Computed c-axis product of resistivity and mean free path, c-axis Drude plasma energy and density of states near the Fermi level for crystals that contain indium

The c-axis product of resistivity and mean free path, c-axis Drude plasma energy and density of states near the Fermi level given here for 10 crystals that contain indium are results of PBEsol calculations run in the unnamed plane-wave code.

| crystal | c-axis product of resistivity and mean free path (×10⁻¹⁶ Ω m²) | c-axis Drude plasma energy (eV) | DOS within 0.2 eV of the Fermi level (states/eV per atom) |
|---|---|---|---|
| Ta3In (P4/mmm) | 25.26 | 3.0 | 0.556 |
| In2SbN (R3m) | 29.84 | 3.0 | 0.378 |
| ZrIn (P4/nmm) | 11.85 | 3.9 | 1.248 |
| In2CuRh (P4/mmm) | 8.86 | 6.3 | 0.460 |
| InAgAu2 (I-4m2) | 12.40 | 6.8 | 0.292 |
| GaInP2 (R-3m) | 8.78 | 7.1 | 0.530 |
| InCu2Ag (P-6m2) | 10.31 | 7.3 | 0.338 |
| In3Ag (P-6m2) | 9.00 | 8.6 | 0.389 |
| InCuAg2 (I-4m2) | 8.44 | 8.7 | 0.290 |
| In2Cu (P4/mmm) | 8.30 | 9.0 | 0.346 |

The largest c-axis product of resistivity and mean free path in the table belongs to In2SbN, at 29.84 ×10⁻¹⁶ Ω m², and the smallest to In2Cu, at 8.30 ×10⁻¹⁶ Ω m². In general, the c-axis Drude plasma energy is lower where the c-axis product of resistivity and mean free path is larger. InCu2Ag has a larger c-axis product of resistivity and mean free path than In2CuRh, 10.31 ×10⁻¹⁶ Ω m² against 8.86 ×10⁻¹⁶ Ω m². Its c-axis Drude plasma energy is nevertheless higher, 7.3 eV against 6.3 eV. For the 4 crystals that contain copper, the mean c-axis product of resistivity and mean free path is 8.98 ×10⁻¹⁶ Ω m², against 16.19 ×10⁻¹⁶ Ω m² for the rest.